Band gaps for a set of crystals of space group C2/m

Table entries give the band gaps for 9 crystals of space group C2/m. These values come from PBE calculations carried out in GPAW. The crystal structures had been relaxed with PBE+D3(BJ) before these calculations. The mean atomic mass is determined by the formula and does not depend on the calculations.

| crystal | mean atomic mass (u) | band gap (eV) |
|---|---|---|
| ZrHfSn2Se4S4 | 79 | 0.0 |
| SbBr3 | 90 | 2.2 |
| GaAgCl4 | 53 | 1.9 |
| BiBr3 | 112 | 2.7 |
| ZrHf3Se8 | 105 | 0.2 |
| TiSn2Se6 | 84 | 0.0 |
| InAgCl4 | 61 | 1.8 |
| As4Te3S3 | 78 | 0.0 |
| AlAgCl4 | 46 | 2.9 |

The band gap decreases at every step of the series AlAgCl4 2.9 eV, GaAgCl4 1.9 eV, InAgCl4 1.8 eV. Knowing the band gap of a crystal in this table says little about its mean atomic mass. The 3 crystals that contain selenium have a mean band gap of 0.1 eV. For the others, the mean is 1.9 eV.